# Computed ionisation energy and minimum direct gap of films with (11-20) faces

Here you find 8 films with (11-20) faces. For each of them, the ionisation energy and minimum direct gap were calculated with HSE06 in VASP, and the table shows the results. The crystal structures were relaxed beforehand with PBE, a different method from the one used for these calculations.

```
crystal	crystal structure	film	ionisation energy (eV)	minimum direct gap (eV)
ScCuS2(11-20)	P3m1	9.4 Å	5.58	2.227
CuAgCl2(11-20)	P3m1	5.9 Å	6.78	3.148
Cd2AsCl(11-20)	P3m1	4.5 Å	5.92	2.805
GaIn2Sb2As(11-20)	P3m1	4.5 Å	5.33	2.004
CaMg2Bi2(11-20)	P-3m1	7.2 Å	4.49	0.819
CsRbICl(11-20)	R3m	10.2 Å	5.87	4.465
PbSb2O6(11-20)	P-31m	8.1 Å	8.12	3.487
LuY2Ni3Sb3(11-20)	P3m1	9.0 Å	3.70	0.478
```

Of all crystals in the table, PbSb2O6(11-20) has the highest ionisation energy (8.12 eV), and LuY2Ni3Sb3(11-20) has the lowest ionisation energy (3.70 eV). As a tendency, a crystal with a higher ionisation energy also has a larger minimum direct gap. CuAgCl2(11-20) and CsRbICl(11-20) go against this tendency. The ionisation energy is 6.78 eV for CuAgCl2(11-20) and 5.87 eV for CsRbICl(11-20), so it is higher for CuAgCl2(11-20), but the minimum direct gap of CuAgCl2(11-20) is smaller: 3.148 eV compared with 4.465 eV.